**Crystals that contain nickel: Poisson's ratio and minimum optical phonon frequency**

We have now calculated the Poisson's ratio and minimum optical phonon frequency for 9 crystals that contain nickel, using MACE-MPA-0 in MACE, and the results are collected in the table.

| crystal | Poisson's ratio | min. optical phonon at Γ (cm⁻¹) |
|---|---|---|
| NiPtGe (Amm2) | 0.42 | 57 |
| ThNi2 (cubic Laves) | 0.41 | 58 |
| Ni2AuSn (P4/mmm) | 0.36 | 76 |
| Fe2Ni3 (R-3m) | 0.31 | 75 |
| CrNiPdPt (P2/m) | 0.31 | 61 |
| NiIrSi2 (Pm) | 0.31 | 83 |
| Ti3Co2NiSi3 (Amm2) | 0.31 | 118 |
| TaCo8NiMo2 (Pmm2) | 0.27 | 96 |
| LiNiSn2 (P-3m1) | 0.26 | 116 |

Where the Poisson's ratio is higher, the minimum optical phonon frequency is usually lower. Ni2AuSn and CrNiPdPt go against this. The Poisson's ratio of Ni2AuSn is higher (0.36 versus 0.31), but its minimum optical phonon frequency, 76 cm⁻¹, is higher than the 61 cm⁻¹ of CrNiPdPt. None of the other crystals reaches the minimum optical phonon frequency of Ti3Co2NiSi3, which is 118 cm⁻¹, and none goes below that of NiPtGe, which is 57 cm⁻¹.